## Results for crystals that contain ruthenium: density, elastic constant C44 and elastic constant C11

For 19 crystals that contain ruthenium, the table gives the density, elastic constant C44 and elastic constant C11 as we calculate them with PET-OMat-S, using UPET 0.3.1. The column of mean atomic masses needs no calculation, since the formula fixes it.

```
crystal	mean atomic mass (u)	density (g/cm³)	C44 (GPa)	C11 (GPa)
Co2RuSi6 (I4/mmm)	43	5.2	81.17	218.9
Ni2IrRuSi8 (P4/mmm)	53	6.1	54.04	188.8
IrRuSi4 (P4/mmm)	68	7.2	53.49	246.7
Ti2Al3NiRu4 (P4mm)	64	7.7	85.34	324.8
MnCo2RuSi2 (P-3m1)	55	7.8	96.21	362.1
LiCd2Ru (Heusler)	83	8.1	56.88	102.5
TiRu (CsCl type)	74	8.5	88.89	400.7
NbGa2Ru (I-4m2)	83	9.0	27.92	186.3
Mn3PtRu2Sb3 (P3m1)	103	9.0	2.83	135.8
Cu8Ru (I4/mmm)	68	9.3	86.31	233.5
Ni3Ru (Cu3Au type)	69	9.9	124.12	273.1
NiCuRuMo (F-43m)	80	10.0	95.01	178.4
MnAlRu6 (P4/mmm)	86	10.5	107.31	321.9
LaRu3Pb2 (P6/mmm)	143	11.1	58.22	160.4
NiRhRu (I4mm)	88	11.2	166.78	448.0
TiTaRhRu (P4mm)	108	11.7	67.53	334.8
Tl3Ru (P4_2/mnm)	179	11.8	41.56	102.3
Ni2RuPb (Heusler)	106	12.1	68.77	127.6
CoIr2Ru2 (R3m)	129	15.8	152.82	557.1
```

CoIr2Ru2 has the highest elastic constant C11 in the table, 557.1 GPa, and Tl3Ru has the lowest elastic constant C11, 102.3 GPa. As a tendency, the table pairs a higher elastic constant C44 with a higher elastic constant C11. The tendency does not hold for NiCuRuMo and TiTaRhRu. Although NiCuRuMo has the higher elastic constant C44 of the two, 95.01 GPa against 67.53 GPa, its elastic constant C11 of 178.4 GPa is lower than the 334.8 GPa of TiTaRhRu. We find nearly the same elastic constant C44 for TiTaRhRu and Ni2RuPb, 67.53 GPa and 68.77 GPa, while their values of elastic constant C11, 334.8 GPa and 127.6 GPa, differ clearly. Averaged over the 3 crystals that contain cobalt, the elastic constant C11 is 379.4 GPa, against 235.3 GPa for the remaining crystals. Whether all of these crystals can be made lies outside what such calculations show, and some are known only on paper.